Listed below are 9 crystals of the WC type with their lattice parameter c and density. The values were calculated in GPAW at the WC level. The mean atomic mass in the table was not a result of the calculations but followed from the formula.

```
crystal  mean atomic mass (u)  c (Å)  density (g/cm³)
AgPt                      151   4.76            15.94
WC                         98   2.83            15.75
TaN                        97   2.88            15.14
TaAs                      128   3.46            12.37
TaP                       106   3.32            11.27
NbN                        53   2.85             8.35
NbC                        52   2.86             7.68
NbS                        62   3.29             6.82
BP                         21   2.65             3.37
```

In most cases, a higher mean atomic mass went with a larger lattice parameter c. WC and NbC went against this. With a mean atomic mass of 98 u, WC exceeded NbC, at 52 u, yet the lattice parameter c of WC was 2.83 Å and thus smaller than the 2.86 Å of NbC. The series TaN 2.88 Å, TaP 3.32 Å, TaAs 3.46 Å differed in one element only, taken from successive rows of one group. Each step down gave a higher lattice parameter c.